All 13 films that contain zinc in the table were run through Quantum ESPRESSO with PBE to obtain their ionisation energy and minimum direct gap. No relaxation was part of these runs. The structures had already been relaxed with PBEsol.

```
crystal,crystal structure,film,ionisation energy (eV),minimum direct gap (eV)
MgZnSe2(11-20),P3m1,8.2 Å,6.02,2.5
ZnS(110),zinc blende,15.2 Å,6.03,2.4
MgZnTe2(11-20),P3m1,8.8 Å,5.57,2.3
MgZnCd2S4(11-20),P3m1,10.0 Å,6.00,2.1
MgZnO2(11-20),P3m1,9.8 Å,5.73,2.1
Zn2TeS(11-20),P3m1,8.1 Å,5.45,2.0
Mg3Zn5Sn2O10(11-20),–,"8 Å, Sn at the surface",5.27,2.0
ZnCdSeS(11-20),P3m1,8.1 Å,5.96,2.0
ZnSe(11-20),wurtzite,11.9 Å,5.71,2.0
Mg5Zn3Hg2O10(11-20),–,"8 Å, Hg at the surface",4.92,1.9
ZnGeN2(010),Pna2_1,9.6 Å,5.97,1.7
ZnSnAs2(110),I-42d,4.1 Å,5.09,1.2
CaZn2Sb2(11-20),P-3m1,8.8 Å,3.96,0.8
```

There is a general tendency for a larger minimum direct gap to come with a higher ionisation energy. Not every pair follows the tendency. The minimum direct gap of MgZnTe2(11-20) is larger than that of ZnGeN2(010) (2.3 eV versus 1.7 eV), while its ionisation energy of 5.57 eV is lower than the 5.97 eV of ZnGeN2(010).